# Computed estimated Vickers hardness, longitudinal speed of sound and bulk modulus for a set of crystals that contain phosphorus

For 12 crystals that contain phosphorus, the estimated Vickers hardness, longitudinal speed of sound and bulk modulus were determined by calculation. The method was PBEsol and the code was the unnamed code.

| crystal | estimated Vickers hardness (GPa) | longitudinal speed of sound (km/s) | bulk modulus (GPa) |
|---|---|---|---|
| B3P2N (Cmc2_1) | 29.9 | 12.26 | 213.68 |
| Ga3InB2P6 (C2) | 9.7 | 6.65 | 100.72 |
| Al5GaP3N3 (P3m1) | 8.7 | 7.85 | 117.11 |
| GaAlP2 (P3m1) | 7.2 | 6.79 | 85.83 |
| Ga5As4P (Imm2) | 6.8 | 5.09 | 72.19 |
| AlGa4InAs3P3 (P1) | 6.4 | 5.33 | 73.86 |
| Al7As6P (R3m) | 6.1 | 6.02 | 74.17 |
| In7AsP6 (Cm) | 4.7 | 4.67 | 65.12 |
| Al3In3SbAs3P2 (P31m) | 4.7 | 4.83 | 64.29 |
| In4AsP3 (Amm2) | 4.7 | 4.58 | 63.90 |
| GaIn3As3P (Amm2) | 4.5 | 4.34 | 60.55 |
| Al3In3Sb2As3P (P31m) | 4.4 | 4.54 | 59.45 |

On the whole, the data show a positive tendency, with a higher bulk modulus mostly found alongside a higher longitudinal speed of sound. GaAlP2 and Ga3InB2P6 run counter to this tendency. The longitudinal speed of sound of GaAlP2 (6.79 km/s) exceeds that of Ga3InB2P6 (6.65 km/s), whereas the bulk modulus of GaAlP2 (85.83 GPa) is lower than that of Ga3InB2P6 (100.72 GPa). Averaged over the 8 crystals that contain arsenic, the bulk modulus is 66.69 GPa. For the other crystals the mean is 129.34 GPa.

Calculations of this kind do not establish whether all of these crystals can be synthesised, and some exist only on paper.